Calculated with PET-MAD-S 1.6 in UPET 0.3.1: density and formation energy of 14 crystals that contain sulfur. No calculation went into the mean atomic mass. It is taken from the formula.

\begin{tabular}{lrrrr}
\hline
crystal & structure & mean atomic mass (u) & density (g/cm³) & formation energy (eV/atom) \\
\hline
Mg4Se3S & P3m1 & 45.77 & 2.989 & -1.519 \\
MgZn3SeS3 & Pm & 49.45 & 3.885 & -1.131 \\
ScInAg2S4 & I-4 & 62.97 & 4.286 & -0.951 \\
Al2CuAuS4 & I-4 & 55.34 & 4.694 & -0.855 \\
Sn2TeS3 & Imm2 & 76.87 & 4.876 & -0.394 \\
Sn2Te2SeS & Pm & 100.61 & 5.645 & -0.241 \\
HfW2SnS8 & C2/m & 76.78 & 5.913 & -0.873 \\
Cs2PdPt2S4 & C2/m & 98.96 & 5.996 & -0.925 \\
CdBiS2Br & C2/m & 93.08 & 6.083 & -0.777 \\
Cd3SeS2 & I4/mmm & 80.05 & 6.297 & -0.713 \\
ZnHg2PbTe2S2 & P3m1 & 124.13 & 6.723 & -0.328 \\
CdHg2SnS4 & Pmmm & 95.07 & 7.305 & -0.351 \\
HgPb2S3 & P-3m1 & 118.53 & 7.929 & -0.491 \\
HgPbS2 & R-3m & 117.98 & 8.225 & -0.386 \\
\hline
\end{tabular}

Of all entries, HgPbS2 shows the highest density (8.225 g/cm³) and Mg4Se3S the lowest (2.989 g/cm³). Mostly, the density is higher in crystals whose mean atomic mass is higher. Sn2Te2SeS and Cd3SeS2 go against this. Sn2Te2SeS has the higher mean atomic mass (100.61 u against 80.05 u), yet its density is lower: 5.645 g/cm³ against 6.297 g/cm³. Why is Sn2Te2SeS less dense than Cd3SeS2 when its atoms are heavier? Its volume per atom is 29.60 Å³, against 21.11 Å³. Density is mean atomic mass divided by volume per atom, so the extra room accounts for it. Likewise, ZnHg2PbTe2S2 does not follow the rule when set against HgPbS2. Its mean atomic mass is higher (124.13 u against 117.98 u), but its density is lower (6.723 g/cm³ against 8.225 g/cm³). More room per atom explains why ZnHg2PbTe2S2 falls below HgPbS2 in density. The volume per atom is 30.66 Å³ for ZnHg2PbTe2S2 and 23.82 Å³ for HgPbS2. With density equal to mean atomic mass over volume per atom, this outweighs the heavier atoms of ZnHg2PbTe2S2. Of the crystals listed, 4 contain mercury. For them the density averages 7.545 g/cm³. The remaining crystals average 5.066 g/cm³.